**Table of electron affinity and band gap for sheets that contain chlorine**

Using VASP and rSCAN, we calculated the electron affinity and band gap of 7 sheets that contain chlorine, and the table that follows lists them for each crystal. Before these calculations, all structures were relaxed with a different method, r2SCAN.

| crystal | electron affinity (eV) | band gap (eV) |
|---|---|---|
| ZnPbCl6 | 6.30 | 2.11 |
| Zn3SiPb2Cl18 | 6.29 | 1.84 |
| ScTeCl | 4.97 | 2.31 |
| GaTeCl | 4.24 | 2.70 |
| BiTeCl | 4.21 | 2.13 |
| AsTeCl | 3.98 | 2.13 |
| ZnSiCl6 | 3.57 | 4.38 |

Of all the crystals here, ZnSiCl6 has the largest band gap (4.38 eV), while Zn3SiPb2Cl18 has the smallest (1.84 eV). As a rule, though not without exceptions, the crystals whose band gap is larger are those whose electron affinity is smaller. Not every pair follows the trend. Compare GaTeCl and AsTeCl: the band gap is 2.70 eV for GaTeCl and 2.13 eV for AsTeCl, while the electron affinity is 4.24 eV and 3.98 eV, so here the electron affinity is larger for the crystal whose band gap is larger. Compare ZnPbCl6 and BiTeCl: their band gap is almost the same (2.11 eV and 2.13 eV), but their electron affinity clearly differs, 6.30 eV against 4.21 eV.